### Tabulated longitudinal speed of sound, bulk modulus, minimum optical phonon frequency and Debye temperature for crystals that contain zirconium

In the table that follows, 16 crystals that contain zirconium are listed together with their longitudinal speed of sound, bulk modulus, minimum optical phonon frequency and Debye temperature, as calculated with PET-OMAD-S in UPET 0.3.1.

| crystal | structure | longitudinal speed of sound (km/s) | bulk modulus (GPa) | min. optical phonon at Γ (cm⁻¹) | elastic Debye temperature (K) |
|---|---|---|---|---|---|
| Zr3HfAlN3 | P-6m2 | 6.43 | 175.4 | 42 | 518.71 |
| ZrTa2MoC2 | P3m1 | 5.21 | 207.6 | 43 | 362.02 |
| ZrHfGa | Ima2 | 4.28 | 106.0 | 79 | 290.04 |
| Zr2Hf3N5 | R-3m | 6.32 | 255.4 | 83 | 528.24 |
| ZrNbV4 | Cm | 4.82 | 144.0 | 89 | 195.58 |
| ZrHfO4 | I4_1/a | 5.81 | 182.0 | 90 | 452.61 |
| Mg2ZrTiS6 | R3 | 6.00 | 75.0 | 93 | 381.48 |
| MgZrH6 | R-3m | 6.81 | 95.1 | 110 | 692.99 |
| ZrHf2C3 | P-3m1 | 6.31 | 224.5 | 111 | 537.69 |
| ZrHf3Ta2N6 | C2 | 5.85 | 265.1 | 116 | 490.49 |
| ZrTaVSi6 | P2 | 6.92 | 156.1 | 122 | 565.06 |
| ZrSiGeC | P3m1 | 5.67 | 97.8 | 126 | 368.47 |
| ZrAlCu2 | Heusler | 5.08 | 127.2 | 129 | 323.51 |
| MgZrAl4N6 | Cm | 8.75 | 170.1 | 196 | 704.56 |
| ZrTiSi2 | P-6m2 | 6.74 | 122.8 | 209 | 480.81 |
| ZrPtSi | half-Heusler | 5.00 | 154.4 | 211 | 315.99 |

At one end of the range lies ZrPtSi, with a minimum optical phonon frequency of 211 cm⁻¹, and at the other end lies Zr3HfAlN3, with a minimum optical phonon frequency of 42 cm⁻¹. The values of the bulk modulus are scattered without apparent order when they are set against the minimum optical phonon frequency.

The calculations do not establish that every one of these crystals can be made, and a number of them exist only on paper.